The following table presents the Young's modulus, Debye temperature, mean nearest-neighbour distance and density of 11 crystals that contain indium, as calculated with SevenNet-l3i5 using SevenNet.

| crystal | structure | Young's modulus (GPa) | elastic Debye temperature (K) | mean nearest-neighbour distance (Å) | density (g/cm³) |
|---|---|---|---|---|---|
| InAg9SnSb | P4mm | 30.3 | 133.3 | 3.0018 | 9.38 |
| Al2In2Sb3As | Pmm2 | 45.9 | 200.9 | 2.6669 | 4.79 |
| ScAlGaInSe6 | R3 | 47.7 | 215.6 | 2.6057 | 5.12 |
| AlGa3In2Sb3As3 | P1 | 54.5 | 220.0 | 2.5920 | 5.09 |
| Y2InCu | P4/mmm | 59.8 | 220.9 | 3.1688 | 6.04 |
| Ga2InAs2P | P3m1 | 75.8 | 280.5 | 2.4699 | 4.90 |
| ScInO3 | cubic perovskite | 84.6 | 345.3 | 2.2025 | 5.13 |
| In2SiSnO7 | Cm | 114.6 | 396.4 | 1.8489 | 5.33 |
| Ba2NbInO6 | P4/mmm | 184.6 | 454.0 | 2.2152 | 6.39 |
| InAlN2 | P-4m2 | 196.3 | 529.7 | 1.9907 | 5.38 |
| Sc4Al3GaIn2N10 | Cm | 230.9 | 609.1 | 2.1656 | 5.40 |

When the crystals are arranged by their Debye temperature, they appear in exactly the same order as when arranged by their Young's modulus, without exception. The 3 crystals that contain antimony have a mean Debye temperature of 184.7 K, while the remaining crystals have a mean of 381.4 K. Of all the entries, Sc4Al3GaIn2N10 shows the highest Debye temperature (609.1 K), while InAg9SnSb shows the lowest Debye temperature (133.3 K).